This brief covers 17 films that contain molybdenum. Their surface energy, work function, mean nearest-neighbour distance and density of states near the Fermi level, as listed in the table, were calculated with PBE in VASP.

```
crystal         crystal structure    film  surface energy (J/m²)  work function (eV)  mean nearest-neighbour distance (Å)  DOS within 0.2 eV of the Fermi level (states/eV per atom)
TiMo2(010)                   Fmmm   4.6 Å                    2.4               4.477                                 2.56                                                       1.57
Ta2WMo2(010)                   Cm   4.5 Å                    2.8               4.529                                 2.60                                                       1.35
TiCoAuMo(110)                P4mm   6.7 Å                    1.8               4.481                                 2.55                                                       1.31
ReMo(10-10)                  R-3m   6.4 Å                    2.9               4.423                                 2.61                                                       1.14
VNi4Mo(100)                  C2/m   8.4 Å                    2.3               4.909                                 2.50                                                       1.00
NbMo2(0001)             CdI2 type   8.4 Å                    3.1               3.948                                 2.62                                                       0.98
IrMo(110)                    Pmma   4.7 Å                    3.0               4.443                                 2.53                                                       0.96
W3Mo(010)                    Immm   6.8 Å                    3.2               4.778                                 2.69                                                       0.91
FeMo2(001)                   Fmmm  19.3 Å                    2.9               4.941                                 2.59                                                       0.85
NbWMo(010)                   Fmm2  11.4 Å                    2.8               4.549                                 2.73                                                       0.83
TaMo(010)                    Cmmm   9.3 Å                    2.5               4.638                                 2.74                                                       0.81
W4Mo(110)                    C2/m   8.5 Å                    3.5               4.404                                 2.62                                                       0.78
MoSiGe(110)                  I4mm   4.6 Å                    1.8               4.242                                 2.53                                                       0.74
TaWMo(010)                   Cmmm  13.5 Å                    3.0               4.575                                 2.72                                                       0.65
WMoSi4(100)                  C2/m   8.1 Å                    2.3               4.535                                 2.56                                                       0.54
NbMoN2(11-20)               P-6m2   5.9 Å                    1.7               3.987                                 2.08                                                       0.53
CoNiMoSi6(100)               I4mm   7.3 Å                    1.4               4.707                                 2.34                                                       0.49
```

Of all entries, the work function is largest for FeMo2(001), at 4.941 eV, and smallest for NbMo2(0001), at 3.948 eV. The work function and the mean nearest-neighbour distance of these crystals do not appear to be related in any systematic way.

Averaged over the 3 crystals that contain niobium, the work function is 4.161 eV. For the remaining crystals the mean is 4.577 eV. Although their work function is almost equal, at 3.948 eV for NbMo2(0001) and 3.987 eV for NbMoN2(11-20), the two differ markedly in mean nearest-neighbour distance: 2.62 Å against 2.08 Å.